## Values of density of states near the Fermi level and substitution energy in a set of point defects in crystals that contain carbon

Below are PBEsol values of density of states near the Fermi level and substitution energy for 10 point defects in crystals that contain carbon, all calculated with VASP.

```
crystal	crystal structure	defect	DOS within 0.4 eV of the Fermi level (states/eV per atom)	substitution energy (eV)
Hf4C3N	Cmmm	S-doped, cell of 32 atoms	0.2	1.93
TaSi3C4	P3m1	V-doped, cell of 32 atoms	0.3	1.27
Si4GeC	P3m1	In-doped, −2% biaxial strain in the (0001) plane, cell of 24 atoms	0.2	1.21
Ta2AlC	P6_3/mmc	Zn-doped, cell of 32 atoms	0.3	0.53
TiNbC2	R-3m	B-doped, cell of 28 atoms	0.3	0.47
Si4GeC3	P-43m	Al-doped, cell of 32 atoms	0.2	0.44
SiC	Pmm2	N-doped, cell of 48 atoms	0.2	0.31
Nb2SnC	P6_3/mmc	In-doped, cell of 32 atoms	0.5	0.09
TiTaAlC	P-3m1	Si-doped, cell of 32 atoms	0.3	-0.28
Si4Ge2SnC3	P3m1	N-doped, cell of 30 atoms	0.2	-0.58
```

No clear trend connects density of states near the Fermi level with substitution energy in this set. The highest substitution energy in the table belongs to S-doped Hf4C3N (1.93 eV), the lowest substitution energy to N-doped Si4Ge2SnC3 (−0.58 eV).